Here we list distance to the site's neighbours, change in volume per atom, maximum gap near the Fermi level and substitution energy for 6 point defects in crystals that contain aluminium. The calculations used PBE+D3 and were run in CP2K 2026.2.

```
crystal     crystal structure                                                              defect  mean distance to neighbours (Å)  change in volume (%)  max. gap near the Fermi level (eV)  substitution energy (eV)
Al2AsP                    R3m                                          Sn-doped, cell of 28 atoms                             2.65                 2.268                                1.43                      1.98
Al4AsP3                  Amm2  C-doped, −1.2% biaxial strain in the (001) plane, cell of 32 atoms                             1.98                -2.749                                1.38                      1.85
Al7As6P                  Imm2                                          Cd-doped, cell of 28 atoms                             2.58                 1.390                                1.44                      1.48
Al2Se2BrCl               Pmm2  S-doped, −1.2% biaxial strain in the (001) plane, cell of 24 atoms                             2.23                 0.038                                1.06                      1.23
Al2GaAsP2                P3m1                                          Zn-doped, cell of 24 atoms                             2.43                -0.426                                1.24                      1.10
AlBAs2                    R3m                                          Ge-doped, cell of 28 atoms                             2.56                 4.160                                0.25                     -0.49
```

The distance to the site's neighbours is largest for Sn-doped Al2AsP and smallest for C-doped Al4AsP3. The values are 2.65 Å and 1.98 Å. Crystals with a larger distance to the site's neighbours mostly have a larger change in volume per atom as well. There are exceptions. Compare Sn-doped Al2AsP and Ge-doped AlBAs2. Sn-doped Al2AsP has the larger distance to the site's neighbours, 2.65 Å against 2.56 Å. But its change in volume per atom is smaller, 2.268 % against 4.160 %. Cd-doped Al7As6P and Ge-doped AlBAs2 are close in distance to the site's neighbours, with 2.58 Å and 2.56 Å. Still, their values of change in volume per atom are far apart, 1.390 % and 4.160 %. Defect energies refer to neutral defects. Any atom added or removed comes from or goes to its pure element.